### Computed values for crystals that contain tantalum: density of states near the Fermi level, volume per atom and formation energy

The following data cover 12 crystals that contain tantalum. Their density of states near the Fermi level, volume per atom and formation energy were calculated with PBE, using Quantum ESPRESSO. The mean atomic mass is not a calculated result but follows from the formula.

```json
[
  {"crystal": "TaNb2W2 (I4/mmm)", "DOS within 0.2 eV of the Fermi level (states/eV per atom)": 0.853, "volume per atom (Å³)": 17.2, "mean atomic mass (u)": 146.89, "formation energy (eV/atom)": -0.0609},
  {"crystal": "Ta2C (CdI2 type)", "DOS within 0.2 eV of the Fermi level (states/eV per atom)": 0.235, "volume per atom (Å³)": 13.9, "mean atomic mass (u)": 124.64, "formation energy (eV/atom)": -0.6542},
  {"crystal": "HfTa2Nb2C5 (R-3m)", "DOS within 0.2 eV of the Fermi level (states/eV per atom)": 0.276, "volume per atom (Å³)": 11.5, "mean atomic mass (u)": 78.63, "formation energy (eV/atom)": -0.7198},
  {"crystal": "Ta4NbC5 (R-3m)", "DOS within 0.2 eV of the Fermi level (states/eV per atom)": 0.354, "volume per atom (Å³)": 11.2, "mean atomic mass (u)": 87.68, "formation energy (eV/atom)": -0.6498},
  {"crystal": "TaNbC (P3m1)", "DOS within 0.2 eV of the Fermi level (states/eV per atom)": 0.287, "volume per atom (Å³)": 14.0, "mean atomic mass (u)": 95.29, "formation energy (eV/atom)": -0.6057},
  {"crystal": "ZrTaN2 (P3m1)", "DOS within 0.2 eV of the Fermi level (states/eV per atom)": 0.710, "volume per atom (Å³)": 14.2, "mean atomic mass (u)": 75.05, "formation energy (eV/atom)": -0.9715},
  {"crystal": "Ta3W (P4/mmm)", "DOS within 0.2 eV of the Fermi level (states/eV per atom)": 1.071, "volume per atom (Å³)": 17.6, "mean atomic mass (u)": 181.67, "formation energy (eV/atom)": -0.0320},
  {"crystal": "ZrTaSi (Ima2)", "DOS within 0.2 eV of the Fermi level (states/eV per atom)": 0.555, "volume per atom (Å³)": 17.7, "mean atomic mass (u)": 100.09, "formation energy (eV/atom)": -0.6424},
  {"crystal": "Ta6Si2B (P-62m)", "DOS within 0.2 eV of the Fermi level (states/eV per atom)": 1.000, "volume per atom (Å³)": 15.5, "mean atomic mass (u)": 128.08, "formation energy (eV/atom)": -0.4447},
  {"crystal": "Ta2Nb3P5 (R-3m)", "DOS within 0.2 eV of the Fermi level (states/eV per atom)": 0.688, "volume per atom (Å³)": 16.3, "mean atomic mass (u)": 79.55, "formation energy (eV/atom)": -0.5673},
  {"crystal": "TaNbC2 (Imm2)", "DOS within 0.2 eV of the Fermi level (states/eV per atom)": 0.838, "volume per atom (Å³)": 11.6, "mean atomic mass (u)": 74.47, "formation energy (eV/atom)": -0.2188},
  {"crystal": "TaNb2CN2 (Cm)", "DOS within 0.2 eV of the Fermi level (states/eV per atom)": 0.454, "volume per atom (Å³)": 11.1, "mean atomic mass (u)": 67.80, "formation energy (eV/atom)": -0.8746}
]
```

On the whole, a larger volume per atom goes with a higher mean atomic mass. Ta2Nb3P5 is an exception: its volume per atom is larger than that of Ta2C (16.3 Å³ against 13.9 Å³), yet its mean atomic mass is lower (79.55 u against 124.64 u). ZrTaN2 and Ta4NbC5 likewise break the trend. The volume per atom of ZrTaN2 is larger, at 14.2 Å³ compared with 11.2 Å³, whereas its mean atomic mass is lower: 75.05 u against 87.68 u for Ta4NbC5. The 6 crystals that contain carbon have a mean volume per atom of 12.2 Å³, against 16.4 Å³ for the rest.